# A table of maximum gap near the Fermi level and maximum shift of a host atom for point defects in crystals that contain gallium

To get a feel for how such data can be read, we start from a table of 20 point defects in crystals that contain gallium. Their maximum gap near the Fermi level and maximum shift of a host atom were calculated with PBE in VASP 6.6.1.

| crystal | crystal structure | defect | max. gap near the Fermi level (eV) | max. shift of a host atom (Å) |
|---|---|---|---|---|
| GaP | wurtzite | H interstitial, cell of 37 atoms | 1.08 | 0.74 |
| AlGa2N3 | I-4m2 | O interstitial, cell of 31 atoms | 2.06 | 0.62 |
| GaBO3 | R-3c | O vacancy, cell of 39 atoms | 2.86 | 0.46 |
| Ga2AsP | P3m1 | Ga vacancy (next to 1 As and 3 P), cell of 35 atoms | 0.77 | 0.35 |
| Ga2O3 | R-3c | Ga vacancy, cell of 39 atoms | 2.15 | 0.29 |
| AlGaInP3 | Imm2 | P vacancy (next to 2 Al and 2 Ga), cell of 29 atoms | 0.82 | 0.27 |
| Al2GaN3 | R3 | Al vacancy (site 1 of 2), cell of 47 atoms | 2.38 | 0.25 |
| AlGaIn2N4 | Pm | N vacancy (next to 1 Al), cell of 31 atoms | 1.46 | 0.23 |
| Al5GaN6 | Cm | Al vacancy (site 4 of 5), cell of 35 atoms | 2.64 | 0.22 |
| Sc2GaInN4 | Cmmm | Ga vacancy, cell of 31 atoms | 0.86 | 0.22 |
| Al2GaIn3N6 | Cm | In vacancy (site 1 of 3), cell of 35 atoms | 0.28 | 0.21 |
| Al5GaAs6 | Pmm2 | As-on-Al antisite (site 1 of 3), cell of 24 atoms | 0.22 | 0.14 |
| GaIn4P5 | R3m | Ga-on-In antisite (site 3 of 4), cell of 30 atoms | 0.37 | 0.14 |
| Al3GaIn2N6 | Cm | F interstitial, cell of 37 atoms | 1.65 | 0.14 |
| GaAlP2 | P-4m2 | Ga interstitial, cell of 33 atoms | 0.47 | 0.11 |
| GaInP2 | P-4m2 | F interstitial, cell of 33 atoms | 0.78 | 0.11 |
| ScGa3O6 | R3 | Sc-on-Ga antisite (site 3 of 3), cell of 40 atoms | 3.22 | 0.09 |
| Al2GaInO6 | R3 | Ga-on-Al antisite (site 2 of 2), cell of 40 atoms | 2.89 | 0.07 |
| GaAlN2 | P3m1 | Al-on-Ga antisite (site 2 of 2), cell of 32 atoms | 2.73 | 0.06 |
| Al2Ga3InN6 | P3m1 | N vacancy (site 4 of 6), cell of 35 atoms | 0.91 | 0.06 |

For these crystals, the maximum shift of a host atom varies without any clear link to the maximum gap near the Fermi level. Looking only at the maximum gap near the Fermi level, we could hardly tell the O vacancy in GaBO3 (2.86 eV) from the Ga-on-Al antisite in Al2GaInO6 (2.89 eV). Their maximum shift of a host atom, on the other hand, is clearly different, with 0.46 Å and 0.07 Å.